Calculated mean nearest-neighbour distance, formation energy and density of states near the Fermi level for 11 crystals of space group R3m follow. Method: PBE+D3(BJ), program: GPAW.

| crystal | mean nearest-neighbour distance (Å) | formation energy (eV/atom) | DOS within 0.2 eV of the Fermi level (states/eV per atom) |
|---|---|---|---|
| NbSe2 | 2.590 | -0.86 | 0.86 |
| NiPtS2 | 2.237 | -0.30 | 0.58 |
| NiPtTe2 | 2.539 | -0.24 | 0.52 |
| AlAgNCl | 2.068 | 0.20 | 0.44 |
| HfTeS | 2.664 | -1.09 | 0.34 |
| GaSbTe2Se | 2.839 | -0.22 | 0.18 |
| GePbAs2 | 2.528 | 0.16 | 0.16 |
| AlAuSeS | 2.337 | -0.42 | 0.13 |
| GaAuTeS | 2.420 | -0.22 | 0.13 |
| Hg2AsI | 2.699 | -0.14 | 0.08 |
| InAuTeS | 2.550 | -0.18 | 0.08 |

Sorting by mean nearest-neighbour distance gives no recognisable pattern in density of states near the Fermi level.